I used the unnamed code with PBEsol to calculate the Young's modulus and density of the 15 crystals that contain arsenic in this table.

| crystal | structure | Young's modulus (GPa) | density (g/cm³) |
|---|---|---|---|
| MgSiSbAs | I2_12_12_1 | 58.9 | 3.922 |
| ScAl2Ga3As6 | P31m | 69.4 | 4.434 |
| Al2In2BiAs3 | Pm | 71.5 | 5.407 |
| Al3GaCd4As4S4 | R3m | 74.6 | 4.534 |
| ZnCdSn2As2P2 | P1 | 79.9 | 5.211 |
| Ga2In4As3P3 | P3m1 | 82.1 | 5.083 |
| CuGeAsS | R3m | 93.5 | 5.119 |
| Ga3In2As2P3 | R3m | 96.5 | 4.876 |
| AlGa3SbAs3 | Pmm2 | 97.0 | 5.022 |
| Al5SbAsP3 | R3m | 101.0 | 3.132 |
| Ca4As2O | I4/mmm | 106.6 | 3.505 |
| Ga2AsP | P3m1 | 119.3 | 4.774 |
| Th4As3P | Im-3m | 124.7 | 10.710 |
| Al2GaB3As6 | P3m1 | 141.3 | 4.669 |
| Ti4Co4SbAs3 | P-43m | 235.5 | 7.265 |

The density ranges from 3.132 g/cm³ for Al5SbAsP3 to 10.710 g/cm³ for Th4As3P. I see no clear relation between Young's modulus and density in this table.